Below are mean nearest-neighbour distance and density of states near the Fermi level for 8 crystals of space group Pm-3m. These are calculated values, obtained with rSCAN in GPAW 26.7.0. Unlike the other columns, the mean atomic mass follows directly from the formula.

```
crystal,mean nearest-neighbour distance (Å),DOS within 0.2 eV of the Fermi level (states/eV per atom),mean atomic mass (u)
YB6,1.8197,0.1,21.97
LaB6,1.8567,0.1,29.11
As,2.7138,0.4,74.92
S,2.5683,0.4,32.06
Sb,3.0933,0.5,121.76
In,3.0374,0.5,114.82
Te,3.1870,0.5,127.60
Sn,3.0587,0.6,118.71
```

The mean nearest-neighbour distance and the mean atomic mass put the crystals in the same order without exception.